**Crystals that contain silicon: effective hole mass, effective electron mass and band gap**

The table gives calculated effective hole mass, effective electron mass and band gap for 6 crystals that contain silicon. The calculations were done in GPAW 26.7.0 at the PBE+D3 level. We did not relax the structures in this step. They had already been relaxed with PBEsol. We did not need any calculation for the mean atomic mass, because it comes straight from the formula.

| crystal | structure | hole mass (mₑ) | electron mass (mₑ) | band gap (eV) | mean atomic mass (u) |
|---|---|---|---|---|---|
| Si3CO8 | C2 | 2.170 | 0.650 | 6.044 | 18.69 |
| Si3GeO8 | C2 | 2.373 | 0.596 | 4.852 | 23.74 |
| Si2N2O | Cmc2_1 | 2.377 | 0.460 | 5.068 | 20.04 |
| Si3GeO8 | C2/m | 1.282 | 0.445 | 3.922 | 23.74 |
| SiSnSe4 | C2 | 0.979 | 0.389 | 1.008 | 77.11 |
| ZnSiN2 | P3m1 | 0.650 | 0.239 | 0.774 | 30.37 |

Si2N2O comes out with the largest effective hole mass in the table, 2.377 mₑ, while ZnSiN2 has the smallest, 0.650 mₑ. Most of the time, the crystals whose band gap is larger are also the ones whose effective hole mass is larger. Si3CO8 and Si3GeO8 (C2) depart from this pattern. The band gap is larger for Si3CO8 (6.044 eV) than for Si3GeO8 (C2) (4.852 eV), yet the effective hole mass of Si3CO8, at 2.170 mₑ, is smaller than the 2.373 mₑ found for Si3GeO8 (C2).